## Computed formation energy and band gap of crystals that contain oxygen

The following 10 crystals that contain oxygen were calculated with LDA. The program was SIESTA 5.4.2. The table shows their formation energy and band gap.

```
crystal    structure  formation energy (eV/atom)  band gap (eV)
TaV2BiO10         Pm                     -2.2746            0.0
WO2         fluorite                     -1.9489            0.0
RbTiSeO         Pmm2                     -1.7479            0.0
CuO2            R-3m                     -0.3196            0.0
Li2Ag4O3       P-3m1                     -0.6984            0.0
Hf2BO           R-3m                     -1.8619            0.0
YAgO2       P6_3/mmc                     -2.5851            2.6
Ba2ZrHfO6     P4/mmm                     -3.8541            3.2
LiYO2       P6_3/mmc                     -3.2190            3.4
Sc2Si2O7        C2/m                     -3.5709            4.4
```

Among these crystals, the formation energy of CuO2 is highest, namely -0.3196 eV/atom. That of Ba2ZrHfO6 is lowest, namely -3.8541 eV/atom. Crystals with a higher formation energy tend to have a smaller band gap. The rule is not strict. Not every pair follows this. LiYO2 has a formation energy of -3.2190 eV/atom, and Ba2ZrHfO6 one of -3.8541 eV/atom. The band gap of LiYO2 is larger, however, at 3.4 eV compared with 3.2 eV.

Calculated with LDA, band gaps are usually too small relative to measurement. Whether all of these crystals can be made is not shown by such calculations. Some of them are purely theoretical.